Crystals that contain silver: volume per atom, shortest interatomic distance and band gap

Listed below are 13 crystals that contain silver together with their volume per atom, shortest interatomic distance and band gap. All values were obtained from PBEsol calculations performed in the unnamed code.

| crystal | volume per atom (Å³) | shortest distance (Å) | band gap (eV) |
|---|---|---|---|
| TaAgO3 (cubic perovskite) | 12.3 | 1.976 | 1.6 |
| LaAgSO (P4/nmm) | 18.0 | 2.359 | 1.3 |
| AgI (wurtzite) | 33.5 | 2.792 | 1.2 |
| AgI (zinc blende) | 33.5 | 2.793 | 1.2 |
| AgRhS2O8 (C2/m) | 12.4 | 1.451 | 1.1 |
| Cs2AgBiBr6 (Fm-3m) | 35.0 | 2.752 | 1.1 |
| Rb2InAgCl6 (Fm-3m) | 27.4 | 2.521 | 0.8 |
| AgCl (rock salt) | 20.2 | 2.724 | 0.7 |
| RhAgO2 (R-3m) | 12.5 | 2.027 | 0.4 |
| CrAgO2 (R-3m) | 11.7 | 1.975 | 0.3 |
| AgInTe2 (chalcopyrite) | 33.0 | 2.746 | 0.1 |
| NiAgO2 (P6_3/mmc) | 11.1 | 1.932 | 0.0 |
| ScAg (CsCl type) | 19.4 | 2.929 | 0.0 |

- Across the table, the shortest interatomic distance mostly rises with the volume per atom, though not in every case.
- Cs2AgBiBr6 and ScAg run against the tendency: with a volume per atom of 35.0 Å³ against 19.4 Å³, Cs2AgBiBr6 has the larger volume per atom, whereas its shortest interatomic distance, 2.752 Å against 2.929 Å, is smaller.
- A further exception concerns AgRhS2O8 and CrAgO2. AgRhS2O8 has the larger volume per atom (12.4 Å³ against 11.7 Å³), yet its shortest interatomic distance is smaller (1.451 Å against 1.975 Å).
- The mean shortest interatomic distance is 1.953 Å for the 6 crystals that contain oxygen and 2.751 Å for the rest of the table.
- Of the crystals listed, ScAg has the largest shortest interatomic distance (2.929 Å) and AgRhS2O8 the smallest (1.451 Å).

Users should be aware that some crystals in this set exist only on paper, and that calculations of this kind do not show whether every crystal can be made.